## Computed surface energy and mean nearest-neighbour distance, films that contain silver

The table lists surface energy and mean nearest-neighbour distance for 11 films that contain silver, calculated with EAM in LAMMPS 22 Jul 2025.

```
crystal         crystal structure    film  surface energy (J/m²)  mean nearest-neighbour distance (Å)
CoAg(11-20)               WC type   5.3 Å                  1.307                                 2.52
CuAg(11-20)                  P3m1   4.1 Å                  1.168                                 2.56
Al2NiAg(11-20)                R3m   5.7 Å                  1.183                                 2.59
AgPt(11-20)                  R-3m   6.9 Å                  1.844                                 2.65
Ag2Pt3(001)                  C2/m  13.5 Å                  1.482                                 2.72
AgW2(11-20)             CdI2 type  11.6 Å                  1.716                                 2.74
Al6Ag(100)                   C2/m  13.0 Å                  1.097                                 2.79
AlAg(11-20)                  R-3m  10.4 Å                  1.126                                 2.79
AlAg3(100)                   Pmmn   4.6 Å                  0.944                                 2.79
MgAg3(111)             Cu3Au type   4.7 Å                  0.737                                 2.81
AlAg8(001)                 I4/mmm   4.1 Å                  1.015                                 2.81
```

As a rule, though not without exceptions, a crystal with a higher surface energy has a smaller mean nearest-neighbour distance. The comparison between AgW2(11-20) and CuAg(11-20) breaks the pattern. The surface energy is 1.716 J/m² for AgW2(11-20) and 1.168 J/m² for CuAg(11-20), but the mean nearest-neighbour distance of AgW2(11-20), 2.74 Å, is larger than the 2.56 Å found for CuAg(11-20).